Calculated maximum atomic spin moment and degree of spin polarisation near the Fermi level for crystals of three elements

This page collects calculated values of maximum atomic spin moment and degree of spin polarisation near the Fermi level for 16 crystals of three elements. All calculations were carried out in VASP 6.6.1 with PBEsol.

\begin{tabular}{lrrr}
\hline
crystal & structure & max. spin moment of an atom (μB) & degree of spin polarisation (\%) \\
\hline
ZrVSe4 & P4/mmm & 1.9 & 55 \\
GaFe3P & Pm-3m & 1.8 & 26 \\
Ni4PdPt2 & R3m & 0.8 & 67 \\
MnFe6Co & R-3m & 2.3 & 32 \\
Al2Co3Cu3 & R-3m & 1.2 & 46 \\
Co6NiRu & Pmm2 & 1.6 & 18 \\
Mn6NiPt & P4/mmm & 1.3 & 9 \\
VPO4 & Cmmm & 1.3 & 80 \\
EuIrGe3 & I4mm & 6.5 & 72 \\
LaCrGe2 & Cmcm & 2.9 & 14 \\
CaFeO3 & cubic perovskite & 2.7 & 34 \\
Pr2SeO2 & P-3m1 & 1.9 & 100 \\
CeNiAs & P6\_3/mmc & 0.6 & 56 \\
TbYZn4 & P6/mmm & 5.8 & 56 \\
TbLuFe4 & F-43m & 6.1 & 53 \\
CoNi2Pd2 & R3m & 1.8 & 72 \\
\hline
\end{tabular}

Among the crystals listed, Pr2SeO2 has the highest degree of spin polarisation near the Fermi level, at 100 %, while Mn6NiPt has the lowest, at 9 %. Comparing the degree of spin polarisation near the Fermi level with the maximum atomic spin moment across the table reveals no consistent pattern. The 3 crystals that contain oxygen have a mean degree of spin polarisation near the Fermi level of 71 %, compared with 44 % for the others. Although their degrees of spin polarisation near the Fermi level are almost equal, at 55 % and 56 %, ZrVSe4 and TbYZn4 differ markedly in maximum atomic spin moment: 1.9 μB against 5.8 μB.